Calculated values of maximum atomic spin moment and maximum gap near the Fermi level across point defects in crystals that contain magnesium

Each row of the table corresponds to one of 10 point defects in crystals that contain magnesium and gives its maximum atomic spin moment and maximum gap near the Fermi level. The values were calculated with PBEsol using CP2K. The crystal structures used here had already been relaxed with r2SCAN before these calculations were run.

| crystal | crystal structure | defect | max. spin moment of an atom (μB) | max. gap near the Fermi level (eV) |
|---|---|---|---|---|
| MgMnO3 | R-3 | Mg-on-Mn antisite, cell of 40 atoms | 2.8 | 1.56 |
| MgCN2 | R-3m | Sb-doped, cell of 64 atoms | 0.9 | 2.38 |
| Mg2CdSe3 | Cc | 5.56% As | 0.6 | 1.01 |
| MgO | rock salt | Cu-doped, cell of 32 atoms | 0.6 | 2.45 |
| Mg4HfTiO8 | P222_1 | Mg vacancy (site 2 of 3), cell of 27 atoms | 0.6 | 2.81 |
| MgV2O6 | C2/m | Mg-on-V antisite, cell of 27 atoms | 0.5 | 1.06 |
| Mg2SiSnO6 | R3 | Sb-doped, cell of 40 atoms | 0.4 | 2.46 |
| MgSe | wurtzite | Na-doped, cell of 36 atoms | 0.2 | 2.26 |
| MgZnMo2O8 | P2 | Ta-doped, cell of 24 atoms | 0.1 | 2.44 |
| Mg2AlAgS4 | I-42m | Na-doped, cell of 40 atoms | 0.1 | 2.05 |

The maximum gap near the Fermi level is largest for the Mg vacancy in Mg4HfTiO8, with 2.81 eV, and smallest for Mg2CdSe3 with 5.56% As, with 1.01 eV. In this table, the maximum gap near the Fermi level and the maximum atomic spin moment show no clear relation to each other.